**Calculated net spin moment per atom and volume per atom of crystals that contain gold**

This table covers 8 crystals that contain gold. Its columns give the net spin moment per atom and volume per atom, computed with PBEsol using VASP.

```
crystal   structure  net moment per atom (μB)  volume per atom (Å³)
Ni2Au        I4/mmm                      0.32                  12.6
Mn2ZnAu      P4/mmm                      0.00                  14.2
MnInNiAu   P4_2/mmc                      0.97                  15.3
MnInNiAu      P-43m                      0.99                  15.4
InNi2Au2       P3m1                      0.14                  15.4
CrAu4          C2/m                      0.00                  16.4
GdAuSb2      P4/nmm                      1.72                  23.5
FeAuTe2          Cm                      0.00                  26.9
```

Put the net spin moment per atom next to the volume per atom. No clear pattern shows up in this set.